Table of lattice parameter a, minimum optical phonon frequency and maximum zone-centre phonon frequency without LO shift for crystals with the spinel structure

Each of the 14 crystals with the spinel structure in the table was calculated with SevenNet-l3i5 in SevenNet, and the rows give the resulting lattice parameter a, minimum optical phonon frequency and maximum zone-centre phonon frequency without LO shift.

| crystal | a (Å) | min. optical phonon at Γ (cm⁻¹) | max. phonon at Γ, no LO shift (cm⁻¹) |
|---|---|---|---|
| Mn2NiTe4 | 11.0103 | 45 | 219 |
| Al2CuSe4 | 10.5483 | 77 | 289 |
| Mn2NiSe4 | 10.2115 | 89 | 344 |
| ZnIn2O4 | 9.0609 | 74 | 557 |
| Ti2GeO4 | 8.8210 | −240 | 404 |
| Sc2ZnO4 | 8.8058 | 110 | 582 |
| LiCu2F4 | 8.7084 | −132 | 392 |
| Cu2SnO4 | 8.7017 | 41 | 541 |
| NiRh2O4 | 8.6155 | 98 | 603 |
| Li2WO4 | 8.5989 | 88 | 879 |
| MnGa2O4 | 8.5829 | 114 | 660 |
| Mn2SiO4 | 8.5213 | 63 | 772 |
| ZnGa2O4 | 8.4586 | 115 | 646 |
| ZnAl2O4 | 8.1772 | 185 | 747 |

The lattice parameter a spans from 8.1772 Å for ZnAl2O4 to 11.0103 Å for Mn2NiTe4. Crystals with a larger lattice parameter a tend to have a lower maximum zone-centre phonon frequency without LO shift. The lattice parameter a of ZnIn2O4 is larger than that of LiCu2F4, 9.0609 Å compared with 8.7084 Å, and still its maximum zone-centre phonon frequency without LO shift is higher: 557 cm⁻¹ for ZnIn2O4, 392 cm⁻¹ for LiCu2F4. NiRh2O4 and Li2WO4 sit almost level in lattice parameter a (8.6155 Å and 8.5989 Å), while their maximum zone-centre phonon frequency without LO shift values, 603 cm⁻¹ and 879 cm⁻¹, are well apart. In the phonon table, negative frequencies stand for imaginary ones. An imaginary frequency means that the structure is not stable in this form.